This table collects calculated band gap and mean nearest-neighbour distance for 10 crystals of space group P2_1/m. The method throughout is optB88-vdW, and the program is SIESTA 5.4.2. Unlike the other columns, the mean atomic mass was not calculated but simply taken from the formula.

| crystal | mean atomic mass (u) | band gap (eV) | mean nearest-neighbour distance (Å) |
|---|---|---|---|
| MoO3 | 36.0 | 1.62 | 1.786 |
| TiS3 | 36.0 | 0.30 | 2.286 |
| Si3Ge | 39.2 | 0.41 | 2.399 |
| TiMoSi2 | 50.0 | 0.00 | 2.533 |
| Si3Sn | 50.7 | 0.00 | 2.460 |
| CoNiPd2Si4 | 55.4 | 0.00 | 2.390 |
| PbSeO3 | 66.8 | 2.68 | 1.946 |
| ZrHfSiGe | 92.6 | 0.00 | 2.643 |
| HfNbSiGe | 93.0 | 0.00 | 2.602 |
| W2Se3S | 106.1 | 0.93 | 2.507 |

The 6 crystals that contain silicon have a mean band gap of 0.07 eV. For the others the mean is 1.38 eV. Broadly, the mean nearest-neighbour distance moves against the band gap: a larger band gap mostly goes with a smaller mean nearest-neighbour distance. One exception is W2Se3S. Its band gap is larger than that of CoNiPd2Si4 (0.93 eV against 0.00 eV), yet its mean nearest-neighbour distance is larger (2.507 Å against 2.390 Å).